# Crystals that contain sulfur and their calculated Debye temperature, longitudinal speed of sound, formation energy and Young's modulus

We collect here the Debye temperature, longitudinal speed of sound, formation energy and Young's modulus of 17 crystals that contain sulfur. Each value was computed with SevenNet-l3i5 using SevenNet 0.13.0.

| crystal | structure | elastic Debye temperature (K) | longitudinal speed of sound (km/s) | formation energy (eV/atom) | Young's modulus (GPa) |
|---|---|---|---|---|---|
| Zr2S3O | Pmc2_1 | 418 | 6.0 | -1.8531 | 133.1 |
| Mg4MnS5 | P3m1 | 334 | 6.0 | -1.2528 | 49.3 |
| Fe2TeS3 | Pm | 398 | 5.6 | -0.3659 | 138.4 |
| Li4TiS3O | Cmc2_1 | 361 | 5.4 | -1.5496 | 41.8 |
| AlGaIn2S6 | P-6m2 | 301 | 5.2 | -0.5921 | 67.7 |
| Sr2Li2SeSF2 | P4mm | 345 | 4.9 | -2.5006 | 72.6 |
| Gd8SeS3O8 | P-3m1 | 337 | 4.9 | -3.1304 | 132.4 |
| Zn4SiS6 | Cc | 329 | 4.8 | -0.7051 | 66.4 |
| Mg4Te2SeS | P4/mmm | 299 | 4.6 | -0.9769 | 69.9 |
| CaIrS2O | Cmcm | 288 | 4.3 | -0.9979 | 79.9 |
| Zn4TeSeS2 | Cm | 243 | 4.2 | -0.6519 | 54.7 |
| MnCd4S5 | P3m1 | 207 | 4.1 | -0.6252 | 39.2 |
| Ta2Nb4S15 | Cm | 248 | 3.9 | -0.6949 | 48.2 |
| Zr2TeS3 | R-3m | 224 | 3.7 | -1.3468 | 44.9 |
| Cd3HgTeS3 | Cm | 171 | 3.4 | -0.4536 | 36.8 |
| CsGaS2 | C2/c | 131 | 2.4 | -1.0739 | 14.1 |
| ZnPb5Se2S4 | C2/m | 157 | 2.4 | -0.5053 | 35.3 |

The data show a tendency for the Debye temperature and the Young's modulus to move together. A crystal with a higher Debye temperature mostly has a higher Young's modulus. One exception concerns Li4TiS3O and CaIrS2O. Of the two, Li4TiS3O has the higher Debye temperature, at 361 K compared with 288 K. Its Young's modulus of 41.8 GPa is nevertheless lower than the 79.9 GPa found for CaIrS2O. The Debye temperature is almost identical for Mg4MnS5 (334 K) and Gd8SeS3O8 (337 K). The Young's modulus, by contrast, is 49.3 GPa for Mg4MnS5 and 132.4 GPa for Gd8SeS3O8. The mean Young's modulus is 96.8 GPa over the 4 crystals that contain oxygen. Over all other crystals it is 56.7 GPa.